# Films that contain germanium: calculated electron affinity and ionisation energy

Calculated values of the electron affinity and ionisation energy are reported here for 10 films that contain germanium. All calculations were carried out in GPAW at the revPBE level. The structures used here had been relaxed beforehand with PBE.

\begin{tabular}{lrrrr}
\hline
crystal & crystal structure & film & electron affinity (eV) & ionisation energy (eV) \\
\hline
Si4GeSn(100) & Imm2 & 8.1 Å, H-capped & 3.455 & 4.4 \\
Ge2TeS(010) & Cm & 8.1 Å & 3.725 & 4.8 \\
Si2GeSn3(010) & Imm2 & 8.6 Å, H-capped & 3.796 & 4.1 \\
SiGeSn2(110) & C2/m & 18.3 Å, H-capped & 3.955 & 4.3 \\
Si3GeSn2C4(11-20) & P3m1 & 6.9 Å & 4.162 & 4.2 \\
ZnGeN2(100) & Pna2\_1 & 8.3 Å & 4.311 & 5.4 \\
SiGeO4(100) & P-42\_1m & 8.7 Å & 5.378 & 8.2 \\
GeO2(100) & Pbcn & 4.4 Å & 5.742 & 7.9 \\
GeSnO4(001) & P2\_1/c & 5.1 Å & 5.970 & 7.1 \\
TiGeO4(010) & Cmmm & 16.3 Å & 6.376 & 7.5 \\
\hline
\end{tabular}

The largest electron affinity in the table is found for TiGeO4(010) (6.376 eV), the smallest for Si4GeSn(100) (3.455 eV). A tendency is seen for the ionisation energy to rise with the electron affinity: a larger electron affinity mostly goes with a higher ionisation energy.

One exception is given by Si3GeSn2C4(11-20), whose electron affinity (4.162 eV) is larger than that of Ge2TeS(010) (3.725 eV) while its ionisation energy (4.2 eV) is lower than that of Ge2TeS(010) (4.8 eV). Si2GeSn3(010) and Si4GeSn(100) also depart from the tendency. Although a larger electron affinity is obtained for Si2GeSn3(010) (3.796 eV, compared with 3.455 eV for Si4GeSn(100)), its ionisation energy of 4.1 eV is lower than the 4.4 eV found for Si4GeSn(100). A mean electron affinity of 5.867 eV is found for the 4 crystals that contain oxygen, compared with 3.901 eV for the rest.